The maximum atomic spin moment and maximum shift of a host atom of phosphorus vacancies compared

Here we look at 10 phosphorus vacancies. Their maximum atomic spin moment and maximum shift of a host atom, given in the table, come from calculations with r2SCAN carried out in VASP.

```
crystal     crystal structure                                     defect  max. spin moment of an atom (μB)  max. shift of a host atom (Å)
LaYP2O8                 I-4m2  P vacancy (site 1 of 2), cell of 35 atoms                              0.38                          1.512
Al5SbAs2P2               Imm2  P vacancy (site 2 of 2), cell of 29 atoms                              0.05                          0.223
PtP2                     Pa-3                P vacancy, cell of 23 atoms                              0.31                          0.058
InBSbP                    R3m                P vacancy, cell of 27 atoms                              0.30                          0.435
Al4SbAs2P                  Pm                P vacancy, cell of 31 atoms                              0.09                          0.504
Al4As3P                  Pmm2                P vacancy, cell of 31 atoms                              0.10                          0.266
CdP2                   Pna2_1  P vacancy (site 1 of 2), cell of 23 atoms                              0.22                          0.353
Al5B2P7                  Imm2  P vacancy (next to 2 B), cell of 27 atoms                              0.16                          0.501
BPO4                      I-4                P vacancy, cell of 29 atoms                              0.20                          0.833
ZnGeP2                  I-42d                P vacancy, cell of 31 atoms                              0.12                          0.398
```

No clear connection between the maximum atomic spin moment and the maximum shift of a host atom can be read from these values. The maximum shift of a host atom ranges from 0.058 Å for the P vacancy in PtP2 up to 1.512 Å for the P vacancy in LaYP2O8.